**Calculated elastic constant C33 and formation energy of crystals of three elements**

The table below lists the elastic constant C33 and formation energy of 21 crystals of three elements, all calculated with PET-OMat-S in UPET 0.3.1.

| crystal | C33 (GPa) | formation energy (eV/atom) |
|---|---|---|
| HfTa2N3 (P-6m2) | 558.62 | -1.0799 |
| TiNb2N3 (P4/mmm) | 522.95 | -1.1863 |
| ZrSi5N8 (R-3m) | 440.52 | -0.8675 |
| Ga6InN7 (R-3m) | 429.94 | 0.0290 |
| VCr5C4 (P-3m1) | 384.67 | -0.0491 |
| CoAgW4 (R-3m) | 350.79 | 0.7753 |
| CaHfPt10 (P6/mmm) | 348.39 | -0.4515 |
| Si2PbC3 (I-4m2) | 265.49 | 0.4512 |
| FeCoNi2 (I-4m2) | 234.61 | -0.0282 |
| MnNi6Pt5 (P4/mmm) | 231.76 | -0.0943 |
| Ti2Al3Co3 (P-4m2) | 212.19 | -0.3514 |
| In2Ni3Cu3 (R-3m) | 207.39 | -0.0038 |
| NiPt2Si6 (P-3m1) | 160.37 | -0.3810 |
| YScSi (I4/mmm) | 151.14 | -0.6643 |
| Li6CoPb2 (P-62m) | 148.35 | -0.0133 |
| Pd3Ru2Si10 (I4/mmm) | 146.47 | -0.2576 |
| Al5Sb4As (R3m) | 104.52 | -0.1906 |
| ZnGeTe2 (P4/mmm) | 92.10 | -0.1310 |
| Sr3SeS2 (P-3m1) | 77.48 | -2.1200 |
| K4CuAs2 (R-3m) | 36.13 | -0.3317 |
| K5LiSe3 (P-62m) | 22.83 | -1.0097 |

The highest formation energy in the table belongs to CoAgW4 (0.7753 eV/atom), the lowest to Sr3SeS2 (-2.1200 eV/atom). Between the formation energy and the elastic constant C33 no clear relation can be seen in this table. The 4 crystals that contain cobalt have a mean formation energy of 0.0956 eV/atom, the others one of -0.4905 eV/atom.